# Computed change in volume per atom and distance to the site's neighbours for a set of carbon-doped crystals

For 13 carbon-doped crystals, the table reports change in volume per atom and distance to the site's neighbours as obtained from calculations with PBE. These calculations were carried out in Quantum ESPRESSO.

```
crystal    crystal structure                     defect  change in volume (%)  mean distance to neighbours (Å)
YScAlN3                 P3m1  C-doped, cell of 24 atoms                 1.114                           2.2485
Cs3Y3N2                P-62m  C-doped, cell of 24 atoms                 0.806                           2.3160
HfN                rock salt  C-doped, cell of 32 atoms                 0.465                           2.2553
Al3NO3                  R-3m  C-doped, cell of 28 atoms                 1.359                           1.9743
Mg2SiGeN4                 Pc  C-doped, cell of 32 atoms                 1.082                           2.0609
ScN                rock salt  C-doped, cell of 32 atoms                 0.757                           2.2766
Si5GeN8                   Pm  C-doped, cell of 28 atoms                 1.259                           1.8339
AlN                rock salt  C-doped, cell of 54 atoms                 0.628                           2.0413
AlGa4InN6               P3m1  C-doped, cell of 48 atoms                 0.483                           1.9813
Ga2PN                  P-4m2  C-doped, cell of 32 atoms                 0.157                           2.0322
Hf3Ge3N8                  R3  C-doped, cell of 28 atoms                 1.270                           2.0455
Al2PN                    R3m  C-doped, cell of 28 atoms                -4.593                           1.9540
MoN                  WC type  C-doped, cell of 36 atoms                 0.057                           2.1821
```

The change in volume per atom varies without a clear dependence on the distance to the site's neighbours. The mean distance to the site's neighbours is 1.9801 Å over the 3 crystals that contain germanium. Over all other crystals it is 2.1262 Å. The distance to the site's neighbours ranges from 1.8339 Å for C-doped Si5GeN8 to 2.3160 Å for C-doped Cs3Y3N2.